**Tabulated distance to the site's neighbours and density of states near the Fermi level of germanium-doped crystals**

Calculations with PBE in VASP provided the distance to the site's neighbours and density of states near the Fermi level of 13 germanium-doped crystals, which are listed in the table below.

```
crystal    crystal structure                                                             defect  mean distance to neighbours (Å)  DOS within 0.4 eV of the Fermi level (states/eV per atom)
CrAl10W                 P312                                         Ge-doped, cell of 36 atoms                           2.8134                                                       0.26
AuSb2                   Pa-3                                         Ge-doped, cell of 24 atoms                           2.7161                                                       0.43
CoSi2               fluorite                                         Ge-doped, cell of 24 atoms                           2.3590                                                       0.37
W3MoSi8                 Pmmm                                         Ge-doped, cell of 24 atoms                           2.6616                                                       0.15
In2Bi3Sb               P-6m2                                         Ge-doped, cell of 24 atoms                           3.0242                                                       0.58
Fe2SiO4               spinel                                         Ge-doped, cell of 28 atoms                           1.7995                                                       0.44
TiAs                P6_3/mmc                                         Ge-doped, cell of 32 atoms                           2.5573                                                       0.55
AlNi                    R-3m                                         Ge-doped, cell of 32 atoms                           2.6240                                                       0.50
In2SbAs                 P4mm                                         Ge-doped, cell of 32 atoms                           2.5312                                                       0.41
Sr2AsH                P4/mmm  Ge-doped, −1% biaxial strain in the (001) plane, cell of 32 atoms                           3.2502                                                       0.13
ZrHfAl4C5                R3m                                         Ge-doped, cell of 33 atoms                           1.9963                                                       0.09
TiTaAl4                 Imma                                         Ge-doped, cell of 24 atoms                           2.8239                                                       0.49
AlCuPt2               P4/mmm                                         Ge-doped, cell of 32 atoms                           2.7408                                                       0.22
```

With 0.58 states/eV per atom, the density of states near the Fermi level of Ge-doped In2Bi3Sb is the highest in the table. That of Ge-doped ZrHfAl4C5, 0.09 states/eV per atom, is the lowest. Here the density of states near the Fermi level varies without clear regard to the distance to the site's neighbours. Of the crystals in the table, 3 contain antimony. Their mean density of states near the Fermi level is 0.47 states/eV per atom, against 0.32 states/eV per atom for the others. Ge-doped CrAl10W and Ge-doped TiTaAl4 have nearly the same distance to the site's neighbours, 2.8134 Å and 2.8239 Å, but clearly different values of density of states near the Fermi level, 0.26 states/eV per atom and 0.49 states/eV per atom.